## Calculated maximum gap near the Fermi level, substitution energy and change in volume per atom of arsenic-doped crystals

For 10 arsenic-doped crystals, the maximum gap near the Fermi level, substitution energy and change in volume per atom were calculated with PBE+D3(BJ) using the unnamed code and are given below.

```
crystal    crystal structure                                                                 defect  max. gap near the Fermi level (eV)  substitution energy (eV)  change in volume (%)
SiSeS                   Pban                                             As-doped, cell of 48 atoms                               0.941                       1.6                -0.557
W4SeS7                  P3m1                                             As-doped, cell of 48 atoms                               0.687                       1.6                -0.305
W2SeS3                 P-3m1                                             As-doped, cell of 36 atoms                               0.648                       1.5                -0.709
W3MoS8                  Pmm2                                             As-doped, cell of 24 atoms                               0.632                       2.1                -0.216
MoSeS                    R3m     As-doped, −3% biaxial strain in the (0001) plane, cell of 36 atoms                               0.605                       2.1                -1.506
WMo3Se3S5                 Pm                                             As-doped, cell of 24 atoms                               0.572                       1.4                -1.238
MoS2                P6_3/mmc  As-doped, +0.75% biaxial strain in the (0001) plane, cell of 24 atoms                               0.472                       1.9                -1.275
ZrHfS4                  P2/m      As-doped, +2% biaxial strain in the (100) plane, cell of 24 atoms                               0.433                       2.7                -1.325
WS2                 P6_3/mmc   As-doped, +2.4% biaxial strain in the (0001) plane, cell of 24 atoms                               0.400                       2.0                -0.747
BiSbTeSe2                R3m                                             As-doped, cell of 35 atoms                               0.233                       0.8                -1.445
```

Among these crystals, the maximum gap near the Fermi level of As-doped SiSeS is largest, at 0.941 eV. That of As-doped BiSbTeSe2 is smallest, at 0.233 eV. Crystals with a larger change in volume per atom tend to have a larger maximum gap near the Fermi level as well. The trend does not hold for As-doped WS2 and As-doped MoSeS. Although the change in volume per atom of As-doped WS2 is larger (-0.747 % versus -1.506 %), its maximum gap near the Fermi level, 0.400 eV, is smaller than that of As-doped MoSeS, 0.605 eV. As-doped W3MoS8 and As-doped SiSeS break the trend as well: the change in volume per atom of As-doped W3MoS8 is larger (-0.216 % against -0.557 %), while its maximum gap near the Fermi level is smaller (0.632 eV against 0.941 eV).

All defects are neutral, and their energies refer to atoms exchanged with the pure elements.